# Mean nearest-neighbour distance, density and density of states near the Fermi level across a set of crystals of space group P3m1

The table below lists the calculated mean nearest-neighbour distance, density and density of states near the Fermi level of 10 crystals of space group P3m1, obtained with PBE+D3(BJ) in VASP. The mean atomic mass is included for reference. It follows from the formula and is not an outcome of the calculations.

\begin{tabular}{lrrrr}
\hline
crystal & mean nearest-neighbour distance (Å) & mean atomic mass (u) & density (g/cm³) & DOS within 0.2 eV of the Fermi level (states/eV per atom) \\
\hline
Hf2TeS3 & 2.59 & 97 & 6.86 & 0.2 \\
HfPd2Te4Se2 & 2.69 & 118 & 8.18 & 0.5 \\
SiPbAs2 & 2.46 & 96 & 5.64 & 0.1 \\
TiMoSe3S & 2.49 & 69 & 5.82 & 0.2 \\
TaWTe2Se2 & 2.65 & 130 & 9.52 & 0.5 \\
AuBiSe2 & 2.71 & 141 & 8.14 & 0.3 \\
PtMoTe2S2 & 2.52 & 102 & 8.27 & 0.5 \\
Ru2TeSe3 & 2.51 & 94 & 7.61 & 0.8 \\
NaInI4 & 3.09 & 108 & 5.15 & 0.6 \\
ReMoSe2S2 & 2.44 & 84 & 7.69 & 0.5 \\
\hline
\end{tabular}

Of all entries, NaInI4 shows the largest mean nearest-neighbour distance, 3.09 Å, and ReMoSe2S2 the smallest, 2.44 Å. The mean nearest-neighbour distance and the mean atomic mass tend to rise together, with a larger mean nearest-neighbour distance generally accompanied by a higher mean atomic mass. Still, there are departures from the trend, such as NaInI4 and TaWTe2Se2. Here NaInI4 has the larger mean nearest-neighbour distance, at 3.09 Å against 2.65 Å, while its mean atomic mass is lower, at 108 u against 130 u.

Not all of these crystals need be possible to make, and calculations of this kind cannot settle the question. Some exist only on paper.